# Reading a table of gold-doped crystals: substitution energy, change in volume per atom and distance to the site's neighbours

The substitution energy, change in volume per atom and distance to the site's neighbours of 6 gold-doped crystals appear in the table that follows. They come from calculations with PET-OMat-S, carried out in UPET 0.3.1.

```json
[
  {"crystal": "Mg2ZnO3", "crystal structure": "P-3m1", "defect": "Au-doped, cell of 24 atoms", "substitution energy (eV)": 4.516, "change in volume (%)": 4.5, "mean distance to neighbours (Å)": 2.33},
  {"crystal": "Co5NiS8", "crystal structure": "F-43m", "defect": "Au-doped, cell of 56 atoms", "substitution energy (eV)": 1.242, "change in volume (%)": 1.6, "mean distance to neighbours (Å)": 2.38},
  {"crystal": "SrPt2", "crystal structure": "cubic Laves", "defect": "Au-doped, cell of 24 atoms", "substitution energy (eV)": 0.460, "change in volume (%)": 0.8, "mean distance to neighbours (Å)": 2.81},
  {"crystal": "Ca2SnO4", "crystal structure": "Pbam", "defect": "Au-doped, cell of 28 atoms", "substitution energy (eV)": 5.378, "change in volume (%)": 0.2, "mean distance to neighbours (Å)": 2.19},
  {"crystal": "MgAg", "crystal structure": "P4/mmm", "defect": "Au-doped, +1.5% biaxial strain in the (001) plane, cell of 32 atoms", "substitution energy (eV)": -0.777, "change in volume (%)": -0.2, "mean distance to neighbours (Å)": 3.08},
  {"crystal": "CdSiAs2", "crystal structure": "I-42d", "defect": "Au-doped, cell of 40 atoms", "substitution energy (eV)": 0.536, "change in volume (%)": -0.6, "mean distance to neighbours (Å)": 2.57}
]
```

Put in ascending order of substitution energy, the crystals turn out to be in descending order of distance to the site's neighbours, and this holds for every one of them. The distance to the site's neighbours is largest for Au-doped MgAg (3.08 Å) and smallest for Au-doped Ca2SnO4 (2.19 Å). The defects considered carry no charge, and the energies assume that atoms are exchanged with the pure elements.